## Table of outward shift of the neighbours and maximum shift of a host atom for point defects in crystals that contain nickel

The table below lists the outward shift of the neighbours and maximum shift of a host atom of 8 point defects in crystals that contain nickel, all calculated with EAM in LAMMPS.

```
crystal,crystal structure,defect,mean outward shift of neighbours (Å),max. shift of a host atom (Å)
Fe2CoNi5,Pmmm,"Fe-on-Co antisite, cell of 32 atoms",-0.001,0.00
FeNi6Pt,P4/mmm,"Ni-on-Pt antisite, cell of 32 atoms",-0.026,0.03
Fe2Ni3Pt3,P-4m2,"Fe vacancy (next to 8 Ni and 4 Pt), −2% biaxial strain in the (001) plane, cell of 31 atoms",-0.032,0.13
Al3CoNi2,P-3m1,"Ni vacancy, cell of 35 atoms",-0.062,0.10
FeNi,WC type,"Ni-on-Fe antisite, cell of 36 atoms",-0.004,0.02
ZrNi2,cubic Laves,"Ni-on-Zr antisite, cell of 24 atoms",-0.036,0.12
Fe7Co6Ni,P2/m,"Co-on-Fe antisite (site 2 of 4), cell of 28 atoms",-0.001,0.01
ZrNi3,P6_3/mmc,"Zr-on-Ni antisite, cell of 24 atoms",0.069,0.17
```

No crystal in the table exceeds the maximum shift of a host atom of the Zr-on-Ni antisite in ZrNi3, at 0.17 Å, and none falls below that of the Fe-on-Co antisite in Fe2CoNi5, at 0.00 Å. In this table, maximum shift of a host atom and outward shift of the neighbours show no clear connection. Split the table in two. The 5 crystals that contain iron average 0.04 Å in maximum shift of a host atom, the others 0.13 Å.